Crystals that contain bismuth: elastic constant C44, shear modulus, density and bulk modulus

In UPET, with PET-OMat-S, the elastic constant C44, shear modulus, density and bulk modulus were calculated for 15 crystals that contain bismuth, and the table reports the results.

```
crystal	C44 (GPa)	shear modulus (GPa)	density (g/cm³)	bulk modulus (GPa)
AlFeBi2O6 (R-3)	64.4	73.1	8.28	122
VCrBi2 (P-3m1)	61.8	31.0	9.38	72
Mn3GaFe3Bi (P-6m2)	45.7	41.0	9.27	64
Lu2BiSb (R-3m)	42.9	29.4	9.63	55
MnCrBiP (P3m1)	41.8	34.0	8.25	63
Li3Bi (Fm-3m)	38.1	19.6	5.02	27
MnRhBiAs (P3m1)	36.0	25.0	9.34	73
SrSnBi2O6 (Fm-3m)	33.5	49.0	7.16	113
Ru4BiP (P4mm)	32.0	36.6	10.92	147
IrBi3 (Im-3)	29.9	37.2	11.49	76
SrZrPd2Bi2 (R3m)	25.5	27.9	8.52	57
YMgBiSb (P4/nmm)	21.9	22.3	6.81	45
AlGaBi2 (P3m1)	16.7	19.9	6.32	36
Ag2Bi2SeS3 (R-3m)	9.6	14.6	7.20	57
Cs4NbBiBr12 (R-3m)	2.3	2.6	3.94	4
```

- Among these crystals, IrBi3 has the highest density, at 11.49 g/cm³, while Cs4NbBiBr12 has the lowest, at 3.94 g/cm³.
- Crystals with a higher bulk modulus mostly have a higher density as well.
- An exception is SrSnBi2O6 against Lu2BiSb: SrSnBi2O6 has the higher bulk modulus of the two (113 GPa against 55 GPa), yet its density of 7.16 g/cm³ is lower than that of Lu2BiSb (9.63 g/cm³).
- A further case runs counter to this pattern. Of the two, AlFeBi2O6 has the higher bulk modulus (122 GPa, against 72 GPa for VCrBi2), and still its density is lower, with 8.28 g/cm³ compared with 9.38 g/cm³.

These results do not show whether each crystal can be made. Some are known only on paper.